Calculated volume per atom, band gap and density of crystals of 5 elements

The volume per atom, band gap and density of 16 crystals of 5 elements appear in the table that follows. They come from calculations with PBEsol, carried out in Quantum ESPRESSO 7.5. The mean atomic mass column is obtained from the formula alone, not from the computed results.

\begin{tabular}{lrrrr}
\hline
crystal & volume per atom (Å³) & band gap (eV) & mean atomic mass (u) & density (g/cm³) \\
\hline
BaZrNbPbO6 (I4/mmm) & 13.89 & 0.0 & 62.47 & 7.47 \\
Zn2Be3CdTe3Se3 (P31m) & 23.07 & 1.3 & 74.16 & 5.34 \\
ZrTiSnPb3O9 (Cm) & 13.56 & 2.5 & 68.23 & 8.36 \\
MgGa3InCdO8 (R3m) & 11.53 & 1.9 & 42.05 & 6.05 \\
YSc3Al3In2N9 (P31m) & 10.85 & 1.6 & 36.69 & 5.61 \\
Sr4HfTiNb2O12 (I4/mmm) & 12.87 & 0.0 & 47.73 & 6.16 \\
BaZrHfPbO6 (I-4) & 14.17 & 3.3 & 71.02 & 8.32 \\
Sr4ZrHfSn2O12 (I4/m) & 13.45 & 3.4 & 52.48 & 6.48 \\
ZrTi2NbSi6Ge2 (C2) & 14.94 & 0.0 & 49.47 & 5.50 \\
GaInP2N4O2 (P1) & 12.48 & 3.0 & 33.45 & 4.45 \\
BaSrTiNbO6 (P4mm) & 12.76 & 0.0 & 46.17 & 6.01 \\
Ga2In2SbAsP2 (P3m1) & 25.39 & 0.0 & 78.46 & 5.13 \\
SrMgHfTiO6 (Pmmm) & 12.47 & 2.1 & 43.43 & 5.78 \\
ZrTiSnPb3O9 (Pm) & 13.56 & 2.6 & 68.23 & 8.35 \\
Hg2Pb2Te2SeS (Pmm2) & 35.47 & 0.0 & 147.73 & 6.92 \\
Ba3SrTaNbS9 (P3m1) & 26.48 & 0.4 & 70.80 & 4.44 \\
\hline
\end{tabular}

At one end of the range of volumes per atom stands Hg2Pb2Te2SeS, with 35.47 Å³. At the other end is YSc3Al3In2N9, with 10.85 Å³. As a general tendency, where the mean atomic mass is higher, the volume per atom is larger too. This does not hold for every pair. Although the mean atomic mass of ZrTiSnPb3O9 (Cm) (68.23 u) is higher than that of ZrTi2NbSi6Ge2 (49.47 u), the volume per atom of ZrTiSnPb3O9 (Cm) is smaller: 13.56 Å³ against 14.94 Å³. Although BaZrHfPbO6 and Ba3SrTaNbS9 share practically the same mean atomic mass (71.02 u, 70.80 u), their volumes per atom of 14.17 Å³ and 26.48 Å³ are clearly apart. If we group together the 10 crystals that contain oxygen, their volumes per atom average 13.07 Å³. The other crystals average 22.70 Å³.